Calculated band gap and electron affinity for films with (11-20) faces

This table covers 8 films with (11-20) faces. It shows band gap and electron affinity. Each value is a PBE0@PBE result from GPAW 26.7.0. All structures come from an earlier relaxation with PBE.

```
crystal           crystal structure   film  band gap (eV)  electron affinity (eV)
NaHClF(11-20)                   R3m  6.1 Å          6.878                   1.404
AlBN2(11-20)                   P3m1  7.2 Å          4.370                   1.830
AlH3(11-20)                    R-3c  4.5 Å          4.835                   2.625
Al2GaAsP2(11-20)               P3m1  3.9 Å          3.474                   3.081
CdS(11-20)                 wurtzite  4.2 Å          3.977                   3.246
GaAlSb2(11-20)                  R3m  8.8 Å          1.877                   3.442
Al2GaSb3(11-20)                P3m1  8.8 Å          1.940                   3.489
GaP(11-20)                     R-3m  7.8 Å          2.256                   3.591
```

Compare the two ends. GaP(11-20) shows the largest electron affinity, 3.591 eV. NaHClF(11-20) shows the smallest electron affinity, 1.404 eV. Band gap and electron affinity tend to move in opposite directions. Where the band gap is larger, the electron affinity is mostly smaller. One exception is GaP(11-20) compared with GaAlSb2(11-20). The band gap of GaP(11-20) is larger (2.256 eV against 1.877 eV). Its electron affinity, 3.591 eV, is still larger than the 3.442 eV of GaAlSb2(11-20).